Comparing outward shift of the neighbours, maximum shift of a host atom and defect formation energy among zinc vacancies

The following table gives calculated values for the outward shift of the neighbours, maximum shift of a host atom and defect formation energy of 10 zinc vacancies. The calculations were carried out in VASP with PBE.

```
crystal	crystal structure	defect	mean outward shift of neighbours (Å)	max. shift of a host atom (Å)	defect formation energy (eV)
MgZn3O4	P3m1	Zn vacancy (site 2 of 3), cell of 31 atoms	0.19	0.28	5.285
Zn3Ni2Si	Fd-3m	Zn vacancy, cell of 23 atoms	-0.04	0.10	1.214
MnZn3	P4/mmm	Zn vacancy (site 2 of 2), cell of 31 atoms	-0.04	0.10	1.010
MgZn4O5	R3m	Zn vacancy (site 4 of 4), cell of 29 atoms	0.25	0.27	5.387
ZnCd2Se2S	Imm2	Zn vacancy, cell of 29 atoms	-0.01	0.17	3.458
MgZn3HgS5	R3m	Zn vacancy (site 1 of 3), cell of 29 atoms	0.01	0.23	3.860
Zn4CdO5	R3m	Zn vacancy (site 3 of 4), cell of 29 atoms	0.27	0.34	5.428
Ti2Zn	I4/mmm	Zn vacancy, cell of 26 atoms	-0.01	0.08	1.608
Mg2Zn5O7	R3m	Zn vacancy (site 3 of 5), cell of 41 atoms	0.24	0.26	5.334
ZnCd2HgSe4	P3m1	Zn vacancy, cell of 31 atoms	-0.02	0.26	2.916
```

Broadly speaking, the outward shift of the neighbours increases with the defect formation energy in this set, so that a higher defect formation energy generally means a larger outward shift of the neighbours. The trend does not hold for the Zn vacancy in ZnCd2HgSe4 and the Zn vacancy in Ti2Zn. Although the defect formation energy of the Zn vacancy in ZnCd2HgSe4 is higher (2.916 eV compared with 1.608 eV), its outward shift of the neighbours of -0.02 Å is smaller than the -0.01 Å of the Zn vacancy in Ti2Zn. The 4 crystals that contain oxygen have a mean outward shift of the neighbours of 0.24 Å, while the others have a mean of -0.02 Å.